Band gaps of crystals that contain gallium

Listed below are the band gaps of 15 crystals that contain gallium, as calculated with revPBE in Elk 10.4.9. For the geometry, we used structures that had already been relaxed with PBE. The mean atomic mass in the table is not a calculated result. It follows directly from the formula.

```
crystal,structure,band gap (eV),mean atomic mass (u)
CaYGaO4,I4mm,3.873,37.53
GaN,wurtzite,1.755,41.87
GaN,zinc blende,1.583,41.87
Ga2PN,P-4m2,0.000,46.11
GaP,zinc blende,1.660,50.35
AlGaNi2,Heusler,0.000,53.52
YGaPbO4,I4mm,1.669,61.40
GaInP2,P-4m2,0.850,61.62
LiGa2Rh,Heusler,0.000,62.32
Ga3As2P,I-4m2,0.665,65.00
Al2GaSb2As,P3m1,0.390,73.69
Ga3SbAs2,I-4m2,0.000,80.13
GaInSbP,Pmm2,0.000,84.32
GaRu,CsCl type,0.000,85.40
GaInSbAs,Pmm2,0.000,95.31
```

In most cases, the crystal with the higher mean atomic mass has the smaller band gap. This does not hold for Ga3As2P and Ga2PN. The mean atomic mass of Ga3As2P is higher (65.00 u against 46.11 u), but its band gap of 0.665 eV is larger than the 0.000 eV of Ga2PN. Averaged over the 4 crystals that contain antimony, the band gap is 0.098 eV. For the remaining crystals the mean is 1.096 eV. The mean atomic mass is almost equal for YGaPbO4 (61.40 u) and LiGa2Rh (62.32 u). Their band gap differs clearly, with 1.669 eV against 0.000 eV.

As a rule, band gaps from revPBE are smaller than those found by measurement.